## Comparing degree of spin polarisation near the Fermi level, lattice parameter a, net spin moment per atom and density of states near the Fermi level among crystals of space group P3m1 that contain sulfur

For 13 crystals of space group P3m1 that contain sulfur, the degree of spin polarisation near the Fermi level, lattice parameter a, net spin moment per atom and density of states near the Fermi level were computed with PBE+D3(BJ). The program used was GPAW 26.7.0. The table summarises the results.

| crystal | degree of spin polarisation (%) | a (Å) | net moment per atom (μB) | DOS within 0.2 eV of the Fermi level (states/eV per atom) |
|---|---|---|---|---|
| ReMo2SeS5 | 23.42 | 3.189 | 0.06 | 0.36 |
| VMo2Se3S3 | 40.61 | 3.219 | 0.08 | 0.20 |
| PtReSeS3 | 4.07 | 3.276 | 0.03 | 0.88 |
| NbReSe3S | 7.47 | 3.343 | 0.03 | 0.74 |
| VMoTe3S | 46.12 | 3.415 | 0.13 | 0.45 |
| VSbS4 | 44.26 | 3.472 | 0.18 | 0.52 |
| ZrVSe2S2 | 64.01 | 3.502 | 0.17 | 0.35 |
| ZrVSe3S | 57.22 | 3.534 | 0.17 | 0.34 |
| TiSnSeS3 | 13.61 | 3.554 | 0.02 | 0.61 |
| VSnSe2S2 | 75.03 | 3.555 | 0.17 | 0.39 |
| Zr2VSe3S3 | 59.35 | 3.567 | 0.11 | 0.26 |
| VSnSe3S | 72.87 | 3.591 | 0.18 | 0.34 |
| VSn2Se3S3 | 73.22 | 3.615 | 0.12 | 0.25 |

- It is useful to divide the table into two groups. For the 9 crystals that contain vanadium, the mean net spin moment per atom is 0.15 μB. For the other crystals it is 0.03 μB.
- There is a general tendency for the degree of spin polarisation near the Fermi level to be higher where the net spin moment per atom is larger.
- Not every crystal fits this picture. For VSbS4 the net spin moment per atom is 0.18 μB, which is larger than the 0.12 μB of VSn2Se3S3, but for VSn2Se3S3 the degree of spin polarisation near the Fermi level is 73.22 %, and that of VSbS4, 44.26 %, is lower.